### Data on distance to the site's neighbours, density of states near the Fermi level and change in volume per atom for point defects in crystals that contain aluminium

Values of distance to the site's neighbours, density of states near the Fermi level and change in volume per atom are given for 14 point defects in crystals that contain aluminium. All were calculated with PBEsol in the unnamed plane-wave code.

| crystal | crystal structure | defect | mean distance to neighbours (Å) | DOS within 0.4 eV of the Fermi level (states/eV per atom) | change in volume (%) |
|---|---|---|---|---|---|
| Ti6AlSiC4 | P-6m2 | O-doped, cell of 48 atoms | 2.1319 | 0.33 | -0.5 |
| Al4Ga3As4N3 | Imm2 | 12.5% Si | 2.3857 | 0.16 | -0.1 |
| MnAlFe2 | Heusler | Zn-doped, cell of 32 atoms | 2.4698 | 0.89 | 1.2 |
| AlNi | CsCl type | 6.25% Ga | 2.4808 | 0.43 | 0.1 |
| AlRu | CsCl type | Cr-doped, cell of 32 atoms | 2.5344 | 0.78 | -0.4 |
| ThAl2Au2 | P4/nmm | Ag-doped, cell of 30 atoms | 2.5566 | 0.42 | 0.1 |
| AlP | NiAs type | 6.25% Si | 2.5686 | 0.24 | 0.8 |
| Ti2Al9Ni2Cu2 | P3m1 | 25% Co | 2.5934 | 0.46 | -0.1 |
| MnAl2Si | P6_3/mmc | Zn-doped, cell of 32 atoms | 2.6424 | 0.49 | -0.1 |
| Ti2Al3Co | Pmm2 | 8.33% Ga | 2.6643 | 0.80 | -0.3 |
| Al4CuPt3 | R3 | 12.5% Sn | 2.7040 | 0.26 | 3.8 |
| Al3NiPt | Cm | Si-doped, −0.5% biaxial strain in the (11-20) plane, cell of 30 atoms | 2.7357 | 0.23 | -0.2 |
| AlCu | C2/m | 10% Sn | 2.7828 | 0.23 | 3.2 |
| Al7Cu | P2/m | Sn-doped, cell of 32 atoms | 2.9271 | 0.40 | 2.0 |

Of all entries, Zn-doped MnAlFe2 has the highest density of states near the Fermi level, 0.89 states/eV per atom, and Al4Ga3As4N3 with 12.5% Si the lowest density of states near the Fermi level, 0.16 states/eV per atom. A relation between density of states near the Fermi level and change in volume per atom cannot be made out from these values.